## Band gap, mean nearest-neighbour distance and surface energy of films that contain caesium

Listed below are 11 films that contain caesium with their band gap, mean nearest-neighbour distance and surface energy, as computed with PBE in VASP.

```
crystal          crystal structure    film  band gap (eV)  mean nearest-neighbour distance (Å)  surface energy (J/m²)
CsRbLu2Se4(010)               C2/m   8.4 Å          2.116                                 2.91                    0.4
Cs2GaAgF6(110)               Fm-3m   6.4 Å          2.747                                 2.18                    0.3
CsRbF2(11-20)                 R-3m   4.2 Å          4.431                                 2.67                    0.2
Cs2O(11-20)                   R-3m  10.6 Å          0.535                                 2.72                    0.2
CsNaAu2(110)                P4/mmm   8.3 Å          0.000                                 3.17                    0.1
CsLiBr2(100)                P4/nmm  15.7 Å          4.211                                 2.82                    0.1
CsRbPtCl6(110)               F-43m   3.7 Å          2.285                                 2.59                    0.1
CsRb(100)                   P4/mmm  17.4 Å          0.000                                 5.17                    0.1
CsSbF6(11-20)                  R-3  12.2 Å          4.973                                 2.08                    0.1
CsRbSnBr6(110)               F-43m  15.7 Å          1.494                                 2.90                    0.1
CsBiF6(11-20)                  R-3   8.2 Å          3.028                                 2.17                    0.1
```

CsRbF2(11-20) and Cs2O(11-20) have nearly the same mean nearest-neighbour distance (2.67 Å and 2.72 Å) but clearly different values of band gap (4.431 eV and 0.535 eV). In general, the band gap is smaller where the mean nearest-neighbour distance is larger.

CsLiBr2(100) departs from this tendency: its mean nearest-neighbour distance is larger than that of CsRbPtCl6(110) (2.82 Å against 2.59 Å), yet its band gap is larger (4.211 eV against 2.285 eV). The 4 crystals in the table that contain fluorine differ in mean band gap from the others: 3.795 eV compared with 1.520 eV.